Mean nearest-neighbour distance, lattice parameter b and lattice parameter c of crystals of space group P1 that contain nitrogen

Calculations with SevenNet-l3i5+D3(BJ) in SevenNet 0.13.0 gave the mean nearest-neighbour distance, lattice parameter b and lattice parameter c of 8 crystals of space group P1 that contain nitrogen. The table below shows the results.

```json
[
  {"crystal": "Mg4SiGe3N8", "mean nearest-neighbour distance (Å)": 1.8789, "b (Å)": 5.4497, "c (Å)": 6.581},
  {"crystal": "Al4GaIn3N8", "mean nearest-neighbour distance (Å)": 1.9481, "b (Å)": 6.2705, "c (Å)": 6.555},
  {"crystal": "Zn4Si2GeSnN8", "mean nearest-neighbour distance (Å)": 1.8581, "b (Å)": 5.4451, "c (Å)": 6.460},
  {"crystal": "Al4Ga3InN8", "mean nearest-neighbour distance (Å)": 1.9150, "b (Å)": 6.0751, "c (Å)": 6.389},
  {"crystal": "TaNbAl2N4O2", "mean nearest-neighbour distance (Å)": 1.8291, "b (Å)": 5.8488, "c (Å)": 5.868},
  {"crystal": "ZrSi4GeN8", "mean nearest-neighbour distance (Å)": 1.7608, "b (Å)": 5.7835, "c (Å)": 5.828},
  {"crystal": "HfSi2PbN4O2", "mean nearest-neighbour distance (Å)": 1.7832, "b (Å)": 5.4772, "c (Å)": 5.582},
  {"crystal": "HfTiSi2N4O2", "mean nearest-neighbour distance (Å)": 1.7390, "b (Å)": 5.3766, "c (Å)": 5.517}
]
```

Mg4SiGe3N8 has the largest lattice parameter c in the table (6.581 Å). The smallest belongs to HfTiSi2N4O2 (5.517 Å). Most crystals with a larger lattice parameter c also show a larger mean nearest-neighbour distance.

Mg4SiGe3N8 goes against this tendency when set beside Al4GaIn3N8. Its lattice parameter c is larger (6.581 Å against 6.555 Å). Its mean nearest-neighbour distance is smaller (1.8789 Å against 1.9481 Å). Averaged over the 3 crystals that contain oxygen, the lattice parameter c is 5.656 Å. Averaged over the others, it is 6.363 Å.